The table below lists the band gap and effective electron mass of 15 crystals that contain germanium, calculated with PBE in GPAW. The crystal structures were relaxed beforehand with a different method, PBEsol. The mean atomic mass is given by the formula alone, so it is not a calculated result. Measured band gaps are usually larger than those calculated with PBE.

```
crystal,structure,band gap (eV),electron mass (mₑ),mean atomic mass (u)
GePb2O6,C2,0.3,0.20,64.8
LuTaGe2O6,Fm-3m,1.2,0.28,59.7
Ge2TeS,Cm,0.5,0.17,76.2
HfSi2GeO8,C222,3.6,0.56,36.3
Ge3PbS4,Cm,0.5,0.22,69.2
BaLiAgGeSe4,I-4,0.6,0.41,80.1
GeO2,C222_1,3.6,0.66,34.9
GeCO4,P1,4.3,1.16,24.8
Mg2SiGeN4,P2_1,3.5,0.31,25.7
SiGe2SnO8,Cmm2,1.8,0.25,35.0
Y2HfGeO7,Cm,4.4,0.49,49.2
MgGeO3,C2/m,2.9,0.35,29.0
SiGe2CN4O2,P1,3.5,0.60,27.3
HfSi2GeO8,I-4m2,1.6,0.38,36.3
Ge2SnN4,R3m,1.0,0.15,45.7
```

GeCO4 has the largest effective electron mass in the table, 1.16 mₑ, and Ge2SnN4 the smallest, 0.15 mₑ. As a rule, a larger band gap goes with a larger effective electron mass in this table, with some exceptions. SiGe2SnO8 and BaLiAgGeSe4 go against this. The band gap of SiGe2SnO8 is larger (1.8 eV against 0.6 eV), but its effective electron mass is smaller than that of BaLiAgGeSe4 (0.25 mₑ against 0.41 mₑ). The same happens with Y2HfGeO7 and GeO2. Although Y2HfGeO7 has a larger band gap than GeO2 (4.4 eV versus 3.6 eV), it has an effective electron mass of 0.49 mₑ, which is smaller than the 0.66 mₑ found for GeO2. The 10 crystals that contain oxygen have a mean effective electron mass of 0.49 mₑ, the others one of 0.25 mₑ.